**Crystals that contain tellurium: calculated volume per atom and maximum atomic spin moment**

Listed below are 13 crystals that contain tellurium together with their volume per atom and maximum atomic spin moment, as calculated with PBE+D3(BJ) in VASP 6.6.1.

```
crystal,structure,volume per atom (Å³),max. spin moment of an atom (μB)
V2TeS3,P3m1,18.12,0.8
V2TeSe2S,P3m1,19.64,0.9
Cr4Te3Se,P4mm,20.32,0.4
V2Te2SeS,P3m1,20.44,0.8
VPtTe2Se2,Pm,21.91,1.2
TiVTe2Se2,Pm,22.18,1.2
ZrVTe2Se2,Pm,23.81,1.3
HfVTe2Se2,Pm,23.94,1.4
HfTaVTe6,P3m1,25.80,1.4
VSbTe4,P6_3/mmc,27.00,1.3
MnBiSbTe4,R3m,29.77,4.1
LaVTe4,P2/m,30.54,1.5
LaCeTeI2,R3m,36.44,1.0
```

- As a rule, crystals with a larger maximum atomic spin moment also tend to have a larger volume per atom, though the tendency is not strict.
- One exception is HfVTe2Se2: its maximum atomic spin moment of 1.4 μB is larger than that of LaCeTeI2 (1.0 μB), but its volume per atom, 23.94 Å³, is smaller than the 36.44 Å³ of LaCeTeI2.
- A clear group trend appears in TiVTe2Se2 1.2 μB, ZrVTe2Se2 1.3 μB, HfVTe2Se2 1.4 μB, where the maximum atomic spin moment increases step by step as one element moves down its group.
- In this set, no crystal exceeds MnBiSbTe4 in maximum atomic spin moment (4.1 μB), and none falls below Cr4Te3Se (0.4 μB).